**Computed shear modulus, effective electron mass, density and minimum direct gap for crystals that contain gallium**

I calculated the shear modulus, effective electron mass, density and minimum direct gap of 6 crystals that contain gallium with PBE+D3 in CP2K, and the table below lists the results.

```
crystal,structure,shear modulus (GPa),electron mass (mₑ),density (g/cm³),minimum direct gap (eV)
GaBSbAs,R3m,57.25,0.308,5.51,0.8
LuGa3O6,Cm,56.20,0.258,6.62,2.1
GaInS2,P6_3mc,21.55,0.153,4.27,0.8
AlGaIn2S6,R3,26.07,0.098,4.30,1.0
AlGa2As2P,I-4m2,44.12,0.075,4.29,1.2
Al2Ga3Sb3P2,Imm2,36.50,0.060,4.45,0.3
```

I see a tendency for the shear modulus to be higher where the density is higher. Compare LuGa3O6 and GaBSbAs. The density of LuGa3O6 is higher (6.62 g/cm³ against 5.51 g/cm³), and still its shear modulus is lower (56.20 GPa against 57.25 GPa). AlGaIn2S6 and AlGa2As2P have nearly the same density (4.30 g/cm³ and 4.29 g/cm³), but clearly different shear moduli (26.07 GPa and 44.12 GPa).